This table contains calculated volume per atom, density and band gap for 8 crystals that contain magnesium. Method: AM05. Code: SIESTA 5.4.2. Unlike the other columns, the mean atomic mass requires no calculation beyond the formula.

\begin{tabular}{lrrrrr}
\hline
crystal & structure & volume per atom (Å³) & mean atomic mass (u) & density (g/cm³) & band gap (eV) \\
\hline
MgZnTe2 & R3m & 31.541 & 86.2 & 4.539 & 1.46 \\
MgZnTe2 & P3m1 & 30.867 & 86.2 & 4.638 & 1.54 \\
MgCd & Pmma & 20.675 & 68.4 & 5.490 & 0.00 \\
MgIn & CsCl type & 23.234 & 69.6 & 4.971 & 0.00 \\
MgZn3O4 & Amm2 & 12.496 & 35.6 & 4.725 & 1.48 \\
MgZr2N3Cl & P4/mmm & 13.601 & 40.6 & 4.957 & 0.00 \\
LaMg2NbO6 & C2/m & 13.578 & 37.6 & 4.603 & 2.92 \\
MgZnCd2As2I2 & Pm & 32.895 & 89.8 & 4.532 & 0.16 \\
\hline
\end{tabular}

Crystals with a larger volume per atom tend to have a higher mean atomic mass.